# Formation energy and mean nearest-neighbour distance of crystals that contain cobalt

For 17 crystals that contain cobalt, formation energy and mean nearest-neighbour distance were calculated with PBE using VASP and are tabulated below.

| crystal | formation energy (eV/atom) | mean nearest-neighbour distance (Å) |
|---|---|---|
| Li2FeCo3O8 (R3m) | -1.322 | 1.87 |
| Ti3CoNi2Si2Ge (Pm) | -0.743 | 2.43 |
| Co3PtSi4 (R3) | -0.509 | 2.36 |
| LiCoAs (P4/nmm) | -0.504 | 2.46 |
| CoPdIr2Si8 (R-3m) | -0.415 | 2.40 |
| CoNiIrRuSi8 (P2/m) | -0.408 | 2.35 |
| FeCoSiGe (P2_1) | -0.331 | 2.33 |
| La2Ga5In5Co (I-4m2) | -0.271 | 2.78 |
| ZrCo2H4 (I4_1/a) | -0.206 | 1.71 |
| CoPdB2 (Pmn2_1) | -0.176 | 1.98 |
| MnCoTeSe (P3m1) | -0.121 | 2.60 |
| Al13CdCo2 (Amm2) | 0.000 | 2.57 |
| FeCo4 (I4/mmm) | 0.019 | 2.46 |
| Fe2Co2NiPd (P4/mmm) | 0.023 | 2.45 |
| Cd2Co3Ni3C2 (Pmmm) | 0.037 | 2.07 |
| CoSi (rock salt) | 0.089 | 2.33 |
| TaCo2Ag (Heusler) | 0.099 | 2.61 |

The formation energy is highest for TaCo2Ag (0.099 eV/atom) and lowest for Li2FeCo3O8 (-1.322 eV/atom). Across the table, mean nearest-neighbour distance and formation energy vary without a clear relation. With mean nearest-neighbour distance values of 2.43 Å and 2.46 Å, Ti3CoNi2Si2Ge and FeCo4 are close, yet their formation energy differs clearly: -0.743 eV/atom against 0.019 eV/atom.